**Crystals of space group Cmcm, calculated transverse speed of sound, effective electron mass and longitudinal speed of sound**

VASP calculations with PBEsol provided the transverse speed of sound, effective electron mass and longitudinal speed of sound of the 10 crystals of space group Cmcm in the table.

| crystal | transverse speed of sound (km/s) | electron mass (mₑ) | longitudinal speed of sound (km/s) |
|---|---|---|---|
| TaSbO5 | 3.4 | 0.446 | 6.849 |
| VZnO3 | 2.7 | 1.494 | 6.542 |
| Li4SnO4 | 3.4 | 0.505 | 6.020 |
| MgHf2O5 | 3.0 | 0.479 | 5.835 |
| Li2SeO4 | 2.7 | 0.718 | 5.079 |
| SnSbClO2 | 2.2 | 0.302 | 4.128 |
| CsNaCl2 | 1.8 | 0.402 | 3.184 |
| CsLiO | 1.2 | 0.438 | 2.870 |
| K2AuAs | 1.5 | 0.275 | 2.731 |
| RbAg2I3 | 1.1 | 0.252 | 2.020 |

Of the crystals listed, VZnO3 has the largest effective electron mass (1.494 mₑ) and RbAg2I3 the smallest (0.252 mₑ). Crystals with a larger effective electron mass generally have a higher longitudinal speed of sound as well. Although Li2SeO4 has a larger effective electron mass than TaSbO5 (0.718 mₑ and 0.446 mₑ), its longitudinal speed of sound of 5.079 km/s is lower than the 6.849 km/s of TaSbO5. The tendency is also not followed by CsLiO relative to SnSbClO2: with a larger effective electron mass (0.438 mₑ as opposed to 0.302 mₑ), CsLiO has a lower longitudinal speed of sound (2.870 km/s as opposed to 4.128 km/s). Averaged over the 7 crystals that contain oxygen, the effective electron mass is 0.626 mₑ. Over the other crystals it is 0.310 mₑ. TaSbO5 and CsLiO differ little in effective electron mass, 0.446 mₑ compared with 0.438 mₑ, but considerably in longitudinal speed of sound, 6.849 km/s compared with 2.870 km/s.